A data brief on crystals that contain manganese: density, formation energy, net spin moment per atom and volume per atom

The table below gives the density, formation energy, net spin moment per atom and volume per atom of 10 crystals that contain manganese, calculated with PBEsol in VASP.

| crystal | structure | density (g/cm³) | formation energy (eV/atom) | net moment per atom (μB) | volume per atom (Å³) |
|---|---|---|---|---|---|
| Mn2PF | R-3m | 5.0 | -0.574 | 1.8 | 13.3 |
| MnZnSe2 | P3m1 | 4.9 | -0.426 | 1.2 | 23.5 |
| Mn2PdSe2S | P3m1 | 6.6 | -0.304 | 1.3 | 17.1 |
| V2MnSi | Heusler | 6.4 | -0.286 | 0.0 | 12.0 |
| Li2Mn3Te4 | Cm | 5.0 | -0.222 | 1.6 | 25.5 |
| Mn2Pd5Pt | P4/mmm | 12.2 | -0.209 | 1.1 | 14.3 |
| MgMn6Ge5Sn | P-6m2 | 7.5 | -0.164 | 0.9 | 14.2 |
| LiMnBe3Au3 | R3 | 11.0 | -0.108 | 0.0 | 12.8 |
| Mn6ZnSnC2 | P4/mmm | 8.1 | -0.082 | 0.8 | 11.1 |
| Mn2CdPtSb2 | Cm | 8.5 | 0.117 | 0.0 | 21.5 |

In most cases, a crystal whose formation energy is higher has a smaller net spin moment per atom. The trend does not hold for MgMn6Ge5Sn and V2MnSi. Although MgMn6Ge5Sn has a higher formation energy (-0.164 eV/atom versus -0.286 eV/atom), its net spin moment per atom is larger, at 0.9 μB compared with 0.0 μB.